Computed defect formation energy, gap between filled and empty levels and outward shift of the neighbours of point defects in crystals that contain silicon

Here 8 point defects in crystals that contain silicon appear with their defect formation energy, gap between filled and empty levels and outward shift of the neighbours, each computed with PBE using GPAW 26.7.0.

| crystal | crystal structure | defect | defect formation energy (eV) | gap between filled and empty levels (eV) | mean outward shift of neighbours (Å) |
|---|---|---|---|---|---|
| Si13Ge3 | R3m | Si vacancy (site 3 of 5), cell of 31 atoms | 2.8 | 0.321 | 0.212 |
| Si2GeN4 | Cc | Ge-on-Si antisite (site 1 of 2), cell of 28 atoms | 2.2 | 3.017 | 0.098 |
| TiSiC2 | P3m1 | Ti-on-Si antisite (site 1 of 2), cell of 32 atoms | 0.4 | 1.038 | 0.092 |
| SiC | Imm2 | C vacancy, +2.25% biaxial strain in the (110) plane, cell of 31 atoms | 3.7 | 0.216 | -0.035 |
| Si3Ge | R-3m | Si vacancy (next to 4 Si), cell of 31 atoms | 3.1 | 0.000 | -0.097 |
| Si3Ge4Sn | Amm2 | Si-on-Sn antisite, −2% biaxial strain in the (001) plane, cell of 32 atoms | -0.5 | 0.070 | -0.168 |
| Si2GeSn | P3m1 | Si-on-Sn antisite, cell of 36 atoms | -0.3 | 0.000 | -0.177 |
| Si5Ge7 | Cm | Ge vacancy (site 7 of 7), cell of 35 atoms | 3.3 | 0.000 | -0.255 |

Crystals with a larger gap between filled and empty levels mostly have a larger outward shift of the neighbours as well. Compare the Ge-on-Si antisite in Si2GeN4 with the Si vacancy in Si13Ge3: the Ge-on-Si antisite in Si2GeN4 has the larger gap between filled and empty levels (3.017 eV versus 0.321 eV) but the smaller outward shift of the neighbours (0.098 Å versus 0.212 Å).

Each defect is neutral, and its energy counts the exchanged atoms against the pure elements.